# Calculated work function and mean nearest-neighbour distance of films with (110) faces

Listed are 14 films with (110) faces with their work function and mean nearest-neighbour distance, as calculated with PBE in the unnamed plane-wave code.

\begin{tabular}{lrrrr}
\hline
crystal & crystal structure & film & work function (eV) & mean nearest-neighbour distance (Å) \\
\hline
In2TeSe(110) & P4/mmm & 6.1 Å & 4.520 & 2.921 \\
ScAg2(110) & I4/mmm & 7.6 Å & 3.983 & 2.886 \\
HfPdBi(110) & I4mm & 9.6 Å & 3.950 & 2.808 \\
ZnAgPt2(110) & P4/mmm & 6.1 Å & 4.912 & 2.671 \\
BaSrSi4(110) & C222\_1 & 6.7 Å & 3.321 & 2.642 \\
ZrSi2(110) & Fddd & 11.0 Å & 3.809 & 2.567 \\
TiCo(110) & CsCl type & 16.9 Å & 4.096 & 2.531 \\
LiNi2Sn(110) & Heusler & 6.4 Å & 4.120 & 2.484 \\
NiRu3(110) & Cmc2\_1 & 4.5 Å & 4.820 & 2.458 \\
Li4GaNi5(110) & P4/m & 13.2 Å & 3.374 & 2.445 \\
Ti2Fe3Co5(110) & – & 10 Å, Ti at the surface & 4.245 & 2.428 \\
Co(110) & fcc & 5.0 Å & 4.410 & 2.399 \\
TiTaC2(110) & P4/mmm & 13.3 Å & 3.787 & 2.156 \\
MnFeB8(110) & P2/m & 7.5 Å & 4.951 & 1.737 \\
\hline
\end{tabular}

Among these crystals the work function is largest for MnFeB8(110) (4.951 eV) and smallest for BaSrSi4(110) (3.321 eV). The table shows no clear relation between mean nearest-neighbour distance and work function.